What we had here were 8 crystals of three elements, and for each of them we calculated the minimum direct gap, mean nearest-neighbour distance and effective hole mass with r2SCAN, using the unnamed plane-wave code.

\begin{tabular}{lrrrr}
\hline
crystal & structure & minimum direct gap (eV) & mean nearest-neighbour distance (Å) & hole mass (mₑ) \\
\hline
GaAuS2 & I-42d & 0.4 & 2.348 & 0.2 \\
Zn2Sn5O7 & C2/m & 0.7 & 2.090 & 0.3 \\
HgPbTe2 & R3m & 0.7 & 2.921 & 0.5 \\
CsSnP & P4/nmm & 1.2 & 2.733 & 1.1 \\
AlGaTe5 & I-4 & 1.7 & 2.706 & 0.5 \\
Hf2GeN4 & I-42d & 2.1 & 1.916 & 0.9 \\
Ba4SrO5 & I4/m & 2.5 & 2.665 & 1.0 \\
LuGa3O6 & R3 & 3.8 & 1.955 & 2.6 \\
\hline
\end{tabular}

On the whole, minimum direct gap and effective hole mass moved together here. Where the minimum direct gap was larger, the effective hole mass was mostly larger. An exception we marked was Hf2GeN4. Its minimum direct gap of 2.1 eV was larger than the 1.2 eV of CsSnP, but its effective hole mass of 0.9 mₑ came out smaller than the 1.1 mₑ of CsSnP. The 3 crystals that contain oxygen had a mean minimum direct gap of 2.3 eV, compared with 1.2 eV for the others.